Calculated band gaps for crystals that contain barium

The following 10 crystals that contain barium were calculated with BLYP in Quantum ESPRESSO, and the table reports their band gaps. The geometries were taken from an earlier relaxation performed with PBEsol. Unlike the other columns, the mean atomic mass is obtained from the formula rather than from the calculations.

| crystal | structure | mean atomic mass (u) | band gap (eV) |
|---|---|---|---|
| Ba2Sc4ZrTiO12 | Pm | 39.28 | 2.583 |
| BaSrNb2O6 | P4/mmm | 50.68 | 0.000 |
| Ba2TaFeO6 | Fm-3m | 60.74 | 0.207 |
| Ba2ZnTeO6 | Fm-3m | 56.36 | 0.702 |
| Ba2TaRuO6 | Fm-3m | 65.27 | 0.000 |
| Ba2Sc4ZrNbO12 | Pm | 41.53 | 0.000 |
| BaFeO3 | cubic perovskite | 48.23 | 0.000 |
| Ba2TaBiO6 | C2/m | 76.06 | 2.538 |
| Ba2Sc4ZrHfO12 | Pm | 45.81 | 3.486 |
| Ba2PCl | R-3m | 85.27 | 1.158 |

Within this table, knowing the mean atomic mass of a crystal gives little indication of its band gap. The 3 crystals that contain zirconium have a mean band gap of 2.023 eV, compared with 0.658 eV for the others.